Calculations with PET-MAD-S 1.6 in UPET have now been completed for 12 crystals that contain scandium, and the table presents the resulting formation energy and volume per atom. The mean atomic mass listed in the table is not a result of the calculations but follows directly from the chemical formula.

```json
[
  {"crystal": "Sc2GaInSe6", "structure": "P-3m1", "mean atomic mass (u)": 74.8, "formation energy (eV/atom)": -1.032, "volume per atom (Å³)": 26.036},
  {"crystal": "Sc2GeTe2S2", "structure": "I-4m2", "mean atomic mass (u)": 68.8, "formation energy (eV/atom)": -1.178, "volume per atom (Å³)": 25.366},
  {"crystal": "CsRbScTlCl6", "structure": "F-43m", "mean atomic mass (u)": 68.0, "formation energy (eV/atom)": -2.169, "volume per atom (Å³)": 33.513},
  {"crystal": "NaScAg2AsP", "structure": "P321", "mean atomic mass (u)": 64.9, "formation energy (eV/atom)": -0.635, "volume per atom (Å³)": 18.982},
  {"crystal": "Sc2GaInN4", "structure": "P4mm", "mean atomic mass (u)": 41.3, "formation energy (eV/atom)": -1.098, "volume per atom (Å³)": 11.209},
  {"crystal": "Y3Sc4N7", "structure": "R-3m", "mean atomic mass (u)": 38.9, "formation energy (eV/atom)": -2.072, "volume per atom (Å³)": 12.738},
  {"crystal": "Sc2AlInN4", "structure": "I-4m2", "mean atomic mass (u)": 36.0, "formation energy (eV/atom)": -1.345, "volume per atom (Å³)": 10.973},
  {"crystal": "ScAl2InN4", "structure": "Imma", "mean atomic mass (u)": 33.7, "formation energy (eV/atom)": -1.180, "volume per atom (Å³)": 10.044},
  {"crystal": "YSc4AlN6", "structure": "C2/m", "mean atomic mass (u)": 31.6, "formation energy (eV/atom)": -1.950, "volume per atom (Å³)": 11.428},
  {"crystal": "ScAl3Ga2N6", "structure": "C2/m", "mean atomic mass (u)": 29.1, "formation energy (eV/atom)": -1.158, "volume per atom (Å³)": 9.098},
  {"crystal": "Sc3AlN4", "structure": "C2/m", "mean atomic mass (u)": 27.2, "formation energy (eV/atom)": -1.971, "volume per atom (Å³)": 10.561},
  {"crystal": "ScAlB2N4", "structure": "P3m1", "mean atomic mass (u)": 18.7, "formation energy (eV/atom)": -0.949, "volume per atom (Å³)": 9.104}
]
```

The values of volume per atom are bounded by those of CsRbScTlCl6 and ScAl3Ga2N6, at 33.513 Å³ and 9.098 Å³ respectively. Crystals with a larger volume per atom tend to have a higher mean atomic mass as well, although the relation is not strict. One departure from the trend concerns YSc4AlN6 and Sc2AlInN4. With a volume per atom of 11.428 Å³, YSc4AlN6 lies above Sc2AlInN4 at 10.973 Å³, but its mean atomic mass, 31.6 u, is lower than that of Sc2AlInN4, 36.0 u.